This table summarizes volume per atom and band gap of 18 crystals of three elements, as computed at the r2SCAN+D3(BJ)-ATM level with the unnamed code. Mean atomic masses follow directly from the chemical formulae and were not computed.

| crystal | structure | volume per atom (Å³) | mean atomic mass (u) | band gap (eV) |
|---|---|---|---|---|
| C4S3N5 | P-1 | 13.677 | 17.9 | 0.000 |
| In5SbAs4 | Imm2 | 29.406 | 99.6 | 0.000 |
| Ti3IrSi4 | Pm | 14.178 | 56.0 | 0.000 |
| InAgSe2 | I-42d | 27.716 | 95.2 | 0.408 |
| Hf4C3O | R-3m | 12.321 | 95.7 | 0.000 |
| Ga2InP3 | P6_3mc | 21.803 | 57.9 | 1.313 |
| ZnSn3O4 | P-1 | 17.124 | 60.7 | 1.196 |
| Li3PO4 | Pnma | 9.615 | 14.5 | 6.787 |
| NbSbO4 | P2_1/c | 13.809 | 46.4 | 2.534 |
| Ti3NbGe2 | I4mm | 16.063 | 63.6 | 0.000 |
| In5BN6 | P31m | 13.363 | 55.7 | 0.445 |
| Sc3AlN4 | R-3m | 10.520 | 27.2 | 0.608 |
| MgGeO3 | Cmcm | 9.028 | 29.0 | 3.747 |
| Ga3Sb2As | P3m1 | 26.486 | 87.9 | 0.000 |
| YCuO2 | R-3m | 15.204 | 46.1 | 2.920 |
| Li2TiF6 | P4_2/mnm | 10.412 | 19.5 | 5.109 |
| Al3InAs4 | P-43m | 23.873 | 61.9 | 1.913 |
| W2MoSi6 | C222 | 13.205 | 70.2 | 0.000 |

A larger volume per atom mostly goes with a higher mean atomic mass, though not in every case. For Ga2InP3 and Hf4C3O, the trend is reversed: 21.803 Å³ against 12.321 Å³ in volume per atom, but 57.9 u against 95.7 u in mean atomic mass, so the mean atomic mass of Ga2InP3 is lower. With 29.406 Å³, the volume per atom of In5SbAs4 is the largest in the set. At the other end, MgGeO3 has 9.028 Å³. Crystals that contain arsenic (3 in total) have a mean volume per atom of 26.588 Å³, against 14.536 Å³ for the others.